**Calculated maximum shift of a host atom and outward shift of the neighbours for point defects in crystals that contain magnesium**

I calculated the maximum shift of a host atom and outward shift of the neighbours of 11 point defects in crystals that contain magnesium with SevenNet-0, using SevenNet, and the values are collected in the table below.

| crystal | crystal structure | defect | max. shift of a host atom (Å) | mean outward shift of neighbours (Å) |
|---|---|---|---|---|
| MgZn2Cd3Se2S4 | P3m1 | Zn vacancy (next to 4 S), cell of 35 atoms | 0.36 | 0.24 |
| MgNiF4 | Cmmm | Mg vacancy, cell of 23 atoms | 0.25 | 0.19 |
| RbMgF3 | cubic perovskite | Mg vacancy, cell of 39 atoms | 0.18 | 0.18 |
| MgZnCd2S4 | P3m1 | Cd-on-Zn antisite, +0.5% biaxial strain in the (0001) plane, cell of 32 atoms | 0.16 | 0.14 |
| Mg3ZnO4 | R-3m | Mg vacancy (site 1 of 2), cell of 31 atoms | 0.15 | 0.12 |
| CaMg4O5 | R-3m | Ca-on-Mg antisite (site 2 of 2), cell of 40 atoms | 0.10 | 0.10 |
| Mg2CdO3 | I4/mmm | Cd vacancy, cell of 29 atoms | 0.11 | 0.08 |
| MgAl2O4 | spinel | Mg vacancy, cell of 27 atoms | 0.08 | 0.07 |
| Mg2Ge | antifluorite | Mg vacancy, cell of 23 atoms | 0.15 | 0.06 |
| MgSb2O6 | P4_2/mnm | Mg vacancy, cell of 35 atoms | 0.06 | 0.04 |
| Mg2ZnO3 | P-3m1 | Zn-on-Mg antisite, cell of 24 atoms | 0.03 | 0.03 |

The outward shift of the neighbours ranges from 0.03 Å for the Zn-on-Mg antisite in Mg2ZnO3 up to 0.24 Å for the Zn vacancy in MgZn2Cd3Se2S4. As far as I can see, maximum shift of a host atom and outward shift of the neighbours tend to rise together here. One case that goes against this is the Mg vacancy in Mg2Ge and the Ca-on-Mg antisite in CaMg4O5: the Mg vacancy in Mg2Ge has the larger maximum shift of a host atom of the two (0.15 Å against 0.10 Å), yet its outward shift of the neighbours of 0.06 Å is smaller than the 0.10 Å of the Ca-on-Mg antisite in CaMg4O5. If I take only the 6 crystals that contain oxygen, the outward shift of the neighbours averages 0.07 Å. The others average 0.16 Å.